**Surface energy, density of states near the Fermi level and work function of films with (001) faces that contain oxygen from calculation**

Calculations with r2SCAN in VASP 6.6.1 supplied the surface energy, density of states near the Fermi level and work function shown here for 8 films with (001) faces that contain oxygen.

```
crystal       crystal structure    film  surface energy (J/m²)  DOS within 0.2 eV of the Fermi level (states/eV per atom)  work function (eV)
LiTiO2(001)            I4_1/amd   8.4 Å                    1.0                                                        0.2                 2.2
Sr2VO4(001)              I4/mmm  18.9 Å                    0.7                                                        0.3                 2.0
Ti2AlO5(001)               Cmcm  19.3 Å                    1.6                                                        0.5                 3.2
Nb4O5(001)             P4_2/nmc   4.8 Å                    2.2                                                        0.5                 4.2
Ba2IrO4(001)             I4/mmm  13.2 Å                    0.5                                                        0.5                 2.2
RuO2(001)                rutile   4.6 Å                    2.3                                                        0.5                 4.5
Ba2MoO4(001)             I4/mmm   6.7 Å                    0.5                                                        0.5                 1.5
AuO(001)                   C2/c   7.7 Å                    1.2                                                        0.7                 5.9
```

At 5.9 eV, the work function of AuO(001) is the largest listed. Ba2MoO4(001) sits at the other end with 1.5 eV. As a rule, though not always, the entries with a larger work function also show a higher surface energy. Consider AuO(001) and Nb4O5(001). Although the work function of AuO(001) is larger (5.9 eV against 4.2 eV), its surface energy is lower: 1.2 J/m² against 2.2 J/m².